Surface energy and mean nearest-neighbour distance for a set of films with (100) faces

This entry collects 10 films with (100) faces. For each one, the surface energy and mean nearest-neighbour distance were calculated with PET-OMat-S, and the runs were done in UPET.

```
crystal	crystal structure	film	surface energy (J/m²)	mean nearest-neighbour distance (Å)
Co2C(100)	Pnnm	4.3 Å	2.22	1.87
Hf2SiC(100)	Pmn2_1	6.4 Å	2.12	2.22
CuSe2(100)	Pnnm	5.1 Å	0.36	2.37
PdSe2(100)	Pa-3	12.4 Å	0.20	2.48
WMoSi4(100)	Cmmm	6.8 Å	2.06	2.56
RuSb2(100)	Pnnm	12.0 Å	1.56	2.60
La2Ni2Sn(100)	P4/mbm	7.5 Å	0.93	2.64
NbW8(100)	I4/mmm	4.8 Å	3.91	2.64
Hf2Al3(100)	Fdd2	9.5 Å	1.74	2.73
BaLi2Ga2(100)	I4/mmm	9.9 Å	0.44	2.75
```

In this table the mean nearest-neighbour distance and the surface energy show no clear relation to each other.